Listed below are the band gaps of 14 crystals of three elements, as calculated with G0W0@PBEsol in VASP. The crystal structures had been relaxed with rVV10 before these calculations. The mean atomic mass is taken from the formula of each crystal rather than from the calculations.

```
crystal	mean atomic mass (u)	band gap (eV)
Sn2SeS (Pmc2_1)	87.11	0.983
Ge4Se3S (Pm)	69.94	1.337
AlBP2 (P-6m2)	24.93	1.450
Ga4TeSe3 (Pm)	80.43	1.024
Ge2Sb2Te5 (P-3m1)	114.09	0.507
BiTeS2 (C2)	100.17	0.895
GeSnSe2 (Pmn2_1)	87.32	0.833
Ge2SeS (Pmc2_1)	64.07	1.441
GeSiC2 (P-6m2)	31.18	2.145
GeSnC2 (P-6m2)	53.84	1.308
GePbSe2 (Pmc2_1)	109.44	0.822
PTeS2 (P1)	55.67	1.677
W2Te3Se (P3m1)	138.24	1.031
GeSnSe2 (Pmc2_1)	87.32	0.941
```

The largest band gap in the table belongs to GeSiC2, with 2.145 eV, and the smallest to Ge2Sb2Te5, with 0.507 eV. Crystals with a larger band gap mostly have a lower mean atomic mass. An exception: W2Te3Se has a band gap of 1.031 eV and GeSnSe2 (Pmn2_1) one of 0.833 eV, so the band gap of W2Te3Se is larger. Even so, the mean atomic mass of W2Te3Se (138.24 u) is higher than that of GeSnSe2 (Pmn2_1) (87.32 u).